This section reports the formation energy, effective hole mass and minimum direct gap of 8 crystals of space group Pmm2. The values were computed at the PBEsol level using VASP 6.6.1.

```
crystal,formation energy (eV/atom),hole mass (mₑ),minimum direct gap (eV)
LiZr2BiSe6,-0.8339,0.65,0.860
YAl2InN4,-0.9455,0.37,1.267
B4P3N,-0.3823,0.29,0.502
Zn8Te7Se,-0.4237,0.20,0.998
Zr2InAuO6,-2.1876,2.23,1.133
TaPb2BiO6,-1.7429,1.39,1.608
Zr3TiO8,-3.3916,1.58,2.823
Al3Ga3As2P4,-0.4407,0.24,1.394
```

A larger effective hole mass usually goes together with a lower formation energy in this table. The tendency does not hold for LiZr2BiSe6 and YAl2InN4: LiZr2BiSe6 has the larger effective hole mass, 0.65 mₑ against 0.37 mₑ, but a higher formation energy, -0.8339 eV/atom against -0.9455 eV/atom. The effective hole mass ranges from 0.20 mₑ for Zn8Te7Se to 2.23 mₑ for Zr2InAuO6.